Table of ionisation energy, band gap and electron affinity, calculated with WC in Quantum ESPRESSO, covering 9 films that contain oxygen. Structures were relaxed beforehand with PBE.

```
crystal         crystal structure                    film  ionisation energy (eV)  band gap (eV)  electron affinity (eV)
NaInO2(10-10)                R-3m                   5.7 Å                   5.758            0.7                    5.06
TiSiO4(100)                  Cmmm                   9.4 Å                   7.484            0.7                    6.82
Zr3Hf2O10(100)                  –  9 Å, Hf at the surface                   5.095            3.1                    2.00
TiO2(110)                I4_1/amd                   4.0 Å                   6.023            1.8                    4.17
GeO2(100)                  rutile                   8.9 Å                   8.372            1.9                    6.50
MgO(001)                rock salt                  17.0 Å                   5.255            3.7                    1.60
AlPO4(001)                   P2_1                  13.5 Å                   7.839            4.5                    3.33
ZrTiO4(010)              P2_12_12                  10.3 Å                   6.723            2.9                    3.80
ZnCdO2(11-20)                P3m1                   6.9 Å                   5.874            0.9                    4.99
```

There is a general tendency here for a larger electron affinity to go with a smaller band gap. GeO2(100) goes against this: its electron affinity is larger than that of ZnCdO2(11-20) (6.50 eV against 4.99 eV), yet its band gap of 1.9 eV is larger than the 0.9 eV of ZnCdO2(11-20).